**Data for crystals that contain oxygen: minimum direct gap and effective electron mass**

In the table below, 11 crystals that contain oxygen are listed together with their minimum direct gap and effective electron mass, which were calculated with vdW-DF-cx using SIESTA. Relaxation of the crystal structures had been carried out with r2SCAN in advance. The mean atomic mass is included for reference. It is obtained from the formula, not from the calculations.

```
crystal             mean atomic mass (u)  minimum direct gap (eV)  electron mass (mₑ)
MgZn5O6 (C222)                        37                     1.22                 0.2
ScInO3 (P3m1)                         42                     2.14                 0.3
NaSbO2 (C2/c)                         44                     1.40                 0.4
InCu7O4 (C2/m)                        52                     0.63                 0.2
TaSbO5 (Cmcm)                         55                     0.99                 0.4
LaYIn2O6 (P4/mmm)                     55                     2.28                 0.7
CdSnO3 (R32)                          56                     0.61                 0.1
LaLu2YO6 (P4/mmm)                     67                     1.15                 0.7
BaSrHf2O6 (P4/mmm)                    68                     3.86                 0.5
BaHf2PbO6 (Pmm2)                      80                     3.68                 0.9
AlAu2BiO4 (P-3m1)                     87                     1.05                 0.3
```

The effective electron mass ranges from 0.1 mₑ for CdSnO3 to 0.9 mₑ for BaHf2PbO6. As a rule, the crystals with the larger effective electron mass are also those with the larger minimum direct gap. This does not hold for TaSbO5 and MgZn5O6. The effective electron mass of TaSbO5 is larger (0.4 mₑ against 0.2 mₑ), but its minimum direct gap is smaller (0.99 eV against 1.22 eV). Whether each of these crystals can actually be made is not established by such calculations. Some are known only on paper.